Crystals that contain platinum: computed elastic constant C44, transverse speed of sound, elastic constant C33 and density

Using VASP 6.6.1 with LDA, the elastic constant C44, transverse speed of sound, elastic constant C33 and density were calculated for 6 crystals that contain platinum, and the table below gives the values.

```
crystal,structure,C44 (GPa),transverse speed of sound (km/s),C33 (GPa),density (g/cm³)
Al5Ni2Cu2Pt,P3m1,69,3.1,245,6.95
FeCoNiPt,P4mm,155,3.0,321,13.15
FeNiPt2,P4/mmm,135,2.6,341,16.27
Ca2Pt3O8,R-3m,30,2.4,167,7.92
Ni2PdPtSi2,P3m1,58,2.2,150,10.28
Ba2Pt3O8,R-3m,21,1.9,144,8.31
```

Among these crystals, the highest transverse speed of sound belongs to Al5Ni2Cu2Pt (3.1 km/s) and the lowest transverse speed of sound to Ba2Pt3O8 (1.9 km/s). In most cases, a crystal with a higher elastic constant C44 also has a higher transverse speed of sound. Against this trend, FeCoNiPt has a higher elastic constant C44 than Al5Ni2Cu2Pt (155 GPa and 69 GPa), but a transverse speed of sound that is lower, 3.0 km/s as opposed to 3.1 km/s. Calculations of this kind do not show whether all of these crystals can be made, and some of them exist only on paper.